# Summary of calculated ionisation energy and minimum direct gap in single layers

Here we summarize PBE+D3(BJ) calculations in GPAW 26.7.0 of the ionisation energy and minimum direct gap for 6 single layers.

| crystal | ionisation energy (eV) | minimum direct gap (eV) |
|---|---|---|
| AsPO4 | 8.67 | 4.4 |
| Bi4Te5Se | 5.34 | 1.3 |
| HfPt3Se8 | 5.22 | 0.8 |
| ZrHf4S10 | 6.35 | 1.2 |
| TeI | 5.39 | 0.8 |
| SiSn3S8 | 6.58 | 1.3 |

Crystals with a higher ionisation energy mostly have a larger minimum direct gap as well, though the trend is not strict. One exception is ZrHf4S10, with an ionisation energy of 6.35 eV and a minimum direct gap of 1.2 eV, compared with Bi4Te5Se, with an ionisation energy of 5.34 eV and a minimum direct gap of 1.3 eV. Its ionisation energy is higher, but its minimum direct gap is smaller.